For 12 point defects in crystals that contain mercury, substitution energy and change in volume per atom were calculated with PBEsol, using VASP 6.6.1. The table gives the results.

```
crystal     crystal structure                      defect  substitution energy (eV)  change in volume (%)
CdHg5SeS5                P3m1   P-doped, cell of 36 atoms                      1.27                  -0.1
CdHgTeSe                  R3m  Sb-doped, cell of 28 atoms                      1.24                   0.9
Cd5HgTe3S3               P3m1  Sb-doped, cell of 36 atoms                      1.43                  -0.2
Cd3HgSe4                 P3m1  Au-doped, cell of 32 atoms                      1.92                  -0.9
Al2Hg3S6                   R3  Mg-doped, cell of 33 atoms                      0.62                  -0.1
Hg4Pt                   Im-3m  Pd-doped, cell of 25 atoms                      0.06                  -0.1
Zn5HgSe3S3               P3m1  Mg-doped, cell of 36 atoms                     -0.96                   0.9
MgHgSe2                P6_3mc  Br-doped, cell of 32 atoms                      0.10                   2.3
Cs2HgS2                  Pbam  Al-doped, cell of 30 atoms                      0.70                   0.0
HgPt3              Cu3Au type  Ga-doped, cell of 32 atoms                     -1.75                  -1.0
HgS               zinc blende  Se-doped, cell of 32 atoms                     -0.02                   0.8
ZnHgSeS                  Pmm2  Al-doped, cell of 32 atoms                     -0.99                  -0.4
```

Of all entries, Au-doped Cd3HgSe4 shows the highest substitution energy (1.92 eV) and Ga-doped HgPt3 the lowest (-1.75 eV). Across these crystals, change in volume per atom does not follow substitution energy in any clear way. Mean substitution energy: 1.46 eV for the 4 crystals that contain cadmium, -0.28 eV for the others. All defects here are neutral, and atoms are exchanged with the pure elements.